The table lists band gaps for 6 crystals of space group Cmcm that contain oxygen, calculated with SCAN in VASP. The crystal structures had been relaxed with PBE before these calculations. The atomic mass column is taken from the formula and was not calculated.

\begin{tabular}{lrr}
\hline
crystal & mean atomic mass (u) & band gap (eV) \\
\hline
Fe2OF3 & 30.8 & 0.00 \\
Y3TaO7 & 50.9 & 3.89 \\
SrLaNiO4 & 49.9 & 0.00 \\
VCrO4 & 27.8 & 1.60 \\
Y3NbO7 & 42.9 & 3.21 \\
TaSbO5 & 54.7 & 1.19 \\
\hline
\end{tabular}

The band gap and the mean atomic mass show no clear relation in this table.